Calculated density of states near the Fermi level, surface energy and work function of films with (10-11) faces

This table collects r2SCAN results for the density of states near the Fermi level, surface energy and work function of 18 films with (10-11) faces. I performed the calculations with VASP.

| crystal | crystal structure | film | DOS within 0.2 eV of the Fermi level (states/eV per atom) | surface energy (J/m²) | work function (eV) |
|---|---|---|---|---|---|
| TiB2(10-11) | P6/mmm | 8.1 Å | 0.2 | 3.204 | 4.6 |
| MgB2(10-11) | P6/mmm | 8.5 Å | 0.2 | 1.942 | 3.5 |
| Ag(10-11) | P6_3/mmc | 11.4 Å | 0.3 | 0.991 | 4.3 |
| Ag3Au2(10-11) | R-3m | 9.9 Å | 0.3 | 1.037 | 4.5 |
| GeSb2Te2Se2(10-11) | R-3m | 7.1 Å | 0.4 | 0.143 | 4.6 |
| AgSnBi(10-11) | R-3m | 11.5 Å | 0.4 | 0.485 | 4.4 |
| Zr3O2(10-11) | R-3c | 11.5 Å | 0.5 | 1.769 | 2.9 |
| ZrO(10-11) | P-62m | 5.2 Å | 0.5 | 1.685 | 3.1 |
| Ir3W(10-11) | P6_3/mmc | 16.1 Å | 0.7 | 3.421 | 4.9 |
| ThAg2(10-11) | P6/mmm | 10.3 Å | 0.8 | 1.149 | 3.5 |
| Ti6NO(10-11) | P-31c | 8.0 Å | 0.9 | 2.412 | 3.2 |
| Ru(10-11) | hcp | 10.2 Å | 1.0 | 3.176 | 5.0 |
| CdIr4(10-11) | R-3m | 9.5 Å | 1.1 | 2.170 | 4.8 |
| Ta6Nb(10-11) | R-3 | 8.2 Å | 1.2 | 2.788 | 4.0 |
| Ag2Pd7(10-11) | P-31m | 10.6 Å | 1.4 | 1.629 | 4.8 |
| Pt3Ru2(10-11) | R-3m | 4.7 Å | 1.5 | 2.333 | 5.2 |
| Ta6V7(10-11) | R-3m | 4.3 Å | 1.5 | 2.935 | 4.1 |
| Ti(10-11) | hcp | 6.6 Å | 2.0 | 2.125 | 3.9 |

The surface energy does not follow the work function in any clear way here.